A table of point defects in crystals that contain tantalum: maximum atomic spin moment, maximum gap near the Fermi level and distance to the site's neighbours

Here are 11 point defects in crystals that contain tantalum, each with its maximum atomic spin moment, maximum gap near the Fermi level and distance to the site's neighbours as calculated using r2SCAN in the unnamed plane-wave code.

```json
[
  {"crystal": "YTaO4", "crystal structure": "C2/c", "defect": "25% Mo", "max. spin moment of an atom (μB)": 0.546, "max. gap near the Fermi level (eV)": 2.4, "mean distance to neighbours (Å)": 1.87},
  {"crystal": "Ta2O5", "crystal structure": "Cmmm", "defect": "12.5% Pd", "max. spin moment of an atom (μB)": 0.285, "max. gap near the Fermi level (eV)": 1.1, "mean distance to neighbours (Å)": 1.96},
  {"crystal": "LiTaO3", "crystal structure": "R3c", "defect": "12.5% Ga", "max. spin moment of an atom (μB)": 0.561, "max. gap near the Fermi level (eV)": 3.2, "mean distance to neighbours (Å)": 1.97},
  {"crystal": "ScTaO4", "crystal structure": "P2/c", "defect": "12.5% Ir", "max. spin moment of an atom (μB)": 0.931, "max. gap near the Fermi level (eV)": 2.1, "mean distance to neighbours (Å)": 1.97},
  {"crystal": "Sr2TaGaO6", "crystal structure": "I4/m", "defect": "N-doped, cell of 30 atoms", "max. spin moment of an atom (μB)": 0.623, "max. gap near the Fermi level (eV)": 2.3, "mean distance to neighbours (Å)": 2.02},
  {"crystal": "KTaO3", "crystal structure": "cubic perovskite", "defect": "16.7% N", "max. spin moment of an atom (μB)": 0.654, "max. gap near the Fermi level (eV)": 0.9, "mean distance to neighbours (Å)": 2.05},
  {"crystal": "Sr4TaAlO8", "crystal structure": "C2/m", "defect": "6.25% N", "max. spin moment of an atom (μB)": 0.618, "max. gap near the Fermi level (eV)": 2.1, "mean distance to neighbours (Å)": 2.05},
  {"crystal": "CaTa4O11", "crystal structure": "P6_322", "defect": "Zr-doped, cell of 32 atoms", "max. spin moment of an atom (μB)": 0.410, "max. gap near the Fermi level (eV)": 3.2, "mean distance to neighbours (Å)": 2.08},
  {"crystal": "TaInO4", "crystal structure": "P2/c", "defect": "25% Zn", "max. spin moment of an atom (μB)": 0.123, "max. gap near the Fermi level (eV)": 4.2, "mean distance to neighbours (Å)": 2.12},
  {"crystal": "MgTa2O6", "crystal structure": "P4_2/mnm", "defect": "Ag-doped, cell of 36 atoms", "max. spin moment of an atom (μB)": 0.518, "max. gap near the Fermi level (eV)": 1.9, "mean distance to neighbours (Å)": 2.24},
  {"crystal": "Y2TaNbO8", "crystal structure": "C2", "defect": "P-doped, cell of 24 atoms", "max. spin moment of an atom (μB)": 0.391, "max. gap near the Fermi level (eV)": 1.3, "mean distance to neighbours (Å)": 2.42}
]
```

In this table, the maximum gap near the Fermi level does not rise or fall in any consistent way with the maximum atomic spin moment. The maximum gap near the Fermi level spans the range from 0.9 eV for KTaO3 with 16.7% N to 4.2 eV for TaInO4 with 25% Zn.